**Calculated mean nearest-neighbour distance, density of states near the Fermi level and Fermi velocity for crystals that contain gold**

For 18 crystals that contain gold, mean nearest-neighbour distance, density of states near the Fermi level and Fermi velocity were calculated with MS2 using GPAW 26.7.0 and are tabulated below.

| crystal | structure | mean nearest-neighbour distance (Å) | DOS within 0.2 eV of the Fermi level (states/eV per atom) | mean Fermi velocity (×10⁵ m/s) |
|---|---|---|---|---|
| LuAu | CsCl type | 3.011 | 0.47 | 7.536 |
| BaAuAs | P-6m2 | 2.903 | 0.24 | 2.711 |
| AgAu | R-3m | 2.875 | 0.27 | 13.473 |
| TaAu | P4/mmm | 2.871 | 0.67 | 6.303 |
| MnAu2Sn | Heusler | 2.861 | 0.26 | 9.046 |
| In2Au | antifluorite | 2.815 | 0.32 | 12.027 |
| AuSn | NiAs type | 2.810 | 0.32 | 11.622 |
| TiAu | CsCl type | 2.809 | 0.75 | 3.571 |
| MgAuSn | half-Heusler | 2.776 | 0.34 | 10.299 |
| AuCl | rock salt | 2.769 | 0.20 | 3.248 |
| Li3Au | Fm-3m | 2.703 | 0.33 | 7.289 |
| AuGe2 | fluorite | 2.680 | 0.50 | 8.811 |
| Li2GaAu | F-43m | 2.665 | 0.29 | 10.632 |
| LiAu | CsCl type | 2.658 | 0.25 | 11.254 |
| Ga2Au | antifluorite | 2.631 | 0.29 | 11.488 |
| Cu3Au | Cu3Au type | 2.627 | 0.25 | 8.645 |
| Al2Au | antifluorite | 2.605 | 0.30 | 11.180 |
| Cu2Au | CdI2 type | 2.551 | 0.30 | 10.534 |

Here the Fermi velocity says little about the mean nearest-neighbour distance. The mean nearest-neighbour distance ranges from 2.551 Å for Cu2Au to 3.011 Å for LuAu.